This file holds density of states near the Fermi level and work function for 13 films that contain silicon. The values come from LDA calculations run in VASP. The structures used here come from an earlier relaxation with PBEsol.

```
crystal	crystal structure	film	DOS within 0.2 eV of the Fermi level (states/eV per atom)	work function (eV)
Zr2Si(101)	I4/mcm	6.2 Å	1.07	3.540
ZrTiSi2(010)	Pmc2_1	10.3 Å	0.73	3.983
TiSi2(100)	Fddd	6.0 Å	0.73	4.209
NbSi2(0001)	P6_222	6.6 Å	0.91	4.326
NbWSi4(100)	C2/m	4.0 Å	0.89	4.531
ZrTiSi4(010)	Amm2	5.4 Å	0.81	4.599
WMoSi4(100)	C2/m	7.8 Å	0.56	4.643
CoNiSi4(100)	Pmmn	3.8 Å	0.44	4.883
Mo5Si2C3(11-20)	–	7 Å, Si at the surface	0.60	4.979
WSiGe(100)	Ibam	4.0 Å	0.71	4.989
Ru2SiGe3(111)	–	14 Å, Si at the surface	0.68	4.999
Si3Ge2C(11-20)	P3m1	5.4 Å	0.41	5.028
Ni4SiGe(100)	Pmn2_1	7.5 Å	0.66	5.209
```

- In most cases, the work function is smaller where the density of states near the Fermi level is higher. This is a tendency, not a rule.
- Compare WSiGe(100) and WMoSi4(100). WSiGe(100) has the higher density of states near the Fermi level, 0.71 states/eV per atom against 0.56 states/eV per atom. But its work function is larger, 4.989 eV against 4.643 eV.
- Ni4SiGe(100) has the largest work function in the table, 5.209 eV. Zr2Si(101) has the smallest work function, 3.540 eV.